Comparing electron–phonon coupling constant, basal-plane phonon-limited resistivity at 300 K and volume per atom across crystals that contain aluminium

For 10 crystals that contain aluminium, the electron–phonon coupling constant, basal-plane phonon-limited resistivity at 300 K and volume per atom were calculated with PBEsol. The calculations were done in the unnamed plane-wave code. The table shows the results.

```
crystal	structure	electron–phonon coupling λ	basal-plane phonon-limited resistivity at 300 K (μΩ cm)	volume per atom (Å³)
Ti2Al	P6_3/mmc	0.50	63	16.093
Al5Pd	I4/mcm	0.26	20	16.710
NbAl	I4_1/amd	0.38	35	16.506
AlRu5	P-6m2	0.35	9	13.409
Nb2Al3Ir	P6_3/mmc	0.37	56	15.264
V2AlC	P6_3/mmc	0.26	13	11.689
Al3NiRu2	P-3m1	0.09	4	12.666
TiAl	I4_1/amd	0.19	31	15.963
TiTa2AlC2	P6_3/mmc	0.25	15	12.730
ZrAl6W	P4/mmm	0.54	44	15.901
```

The electron–phonon coupling constant ranges from 0.09 for Al3NiRu2 to 0.54 for ZrAl6W. The basal-plane phonon-limited resistivity at 300 K and the electron–phonon coupling constant seem to rise together. There may be exceptions to this. Comparing TiAl and AlRu5 shows an exception. The basal-plane phonon-limited resistivity at 300 K is higher for TiAl (31 μΩ cm) than for AlRu5 (9 μΩ cm). The electron–phonon coupling constant, however, is smaller for TiAl (0.19) than for AlRu5 (0.35).